Calculated formation energies of crystals that contain tungsten

For 15 crystals that contain tungsten, the formation energies were calculated with PBEsol, using VASP 6.6.1, and the results are collected in the following table. The mean atomic mass is included for reference. It is fixed by the formula and does not come from the calculations.

| crystal | structure | mean atomic mass (u) | formation energy (eV/atom) |
|---|---|---|---|
| Li2WSiO6 | P4/m | 32.18 | -2.2960 |
| Ru3WO8 | P2/m | 51.25 | -1.3834 |
| TaNbVWO8 | Imm2 | 53.05 | -2.4782 |
| WMo7N8 | P-6m2 | 60.47 | -0.6155 |
| HfWSi4 | P2/c | 79.11 | -0.4571 |
| W2Si3Ge | Amm2 | 87.43 | -0.3227 |
| WMoC | P2_12_12 | 97.27 | -0.1535 |
| HfW3C2N2 | Pmm2 | 97.76 | -0.3803 |
| W3MoSe12 | P4 | 99.70 | -0.0746 |
| CoPt2W2Si4 | P3m1 | 103.23 | -0.0514 |
| W2B | I4/mcm | 126.16 | -0.2990 |
| W2N | I4_1/amd | 127.23 | -0.2244 |
| HfAlW | P-6m2 | 129.77 | 0.1417 |
| W5Te8 | C2/m | 149.23 | 0.0994 |
| TaW7 | P-4m2 | 183.48 | 0.0630 |

Of the crystals listed, HfAlW has the highest formation energy (0.1417 eV/atom), while TaNbVWO8 has the lowest formation energy (-2.4782 eV/atom). As a rule, though not without exceptions, the formation energy is higher for those crystals whose mean atomic mass is higher. If W2B is compared with WMoC, the tendency is seen to be reversed. The mean atomic mass of W2B (126.16 u) is higher than that of WMoC (97.27 u), whereas its formation energy (-0.2990 eV/atom) is lower than that of WMoC (-0.1535 eV/atom).